We ran WC calculations in FLEUR for 14 crystals of three elements, and the table gives their net spin moments per atom. Structural relaxation was done beforehand, with PBEsol. Mean atomic masses are listed for reference. They follow from the formula alone.

| crystal | mean atomic mass (u) | net moment per atom (μB) |
|---|---|---|
| CrCoGe (P6_3/mmc) | 61.19 | 0.70 |
| Fe2CoCu (Pmmm) | 58.54 | 1.54 |
| CoRuSi2 (P2_1) | 54.04 | 0.14 |
| Gd2Mo2O7 (Fd-3m) | 56.22 | 1.64 |
| VCo3N (Pm-3m) | 48.35 | 0.89 |
| Fe7Co5Ni2 (P2/m) | 57.35 | 2.05 |
| ZnCo2Ge (Heusler) | 63.97 | 0.00 |
| NaCrSe2 (R-3m) | 58.23 | 0.75 |
| MnCdTe2 (Cm) | 105.64 | 0.00 |
| Fe2CoPd3 (Amm2) | 81.65 | 1.42 |
| Zr2FeNi3 (R-3m) | 69.06 | 0.15 |
| Fe9Ni2Pt (P4/mmm) | 67.92 | 2.09 |
| Ti2CoCu (P4/mmm) | 54.55 | 0.10 |
| GdCo4Ni (Cmmm) | 75.28 | 2.13 |

We see no clear relation between the mean atomic mass and the net spin moment per atom here. A close match in mean atomic mass does not mean a close net spin moment per atom: Zr2FeNi3 (69.06 u, 0.15 μB) and Fe9Ni2Pt (67.92 u, 2.09 μB) show this. The 4 crystals that contain nickel have a mean net spin moment per atom of 1.60 μB. The others average 0.72 μB.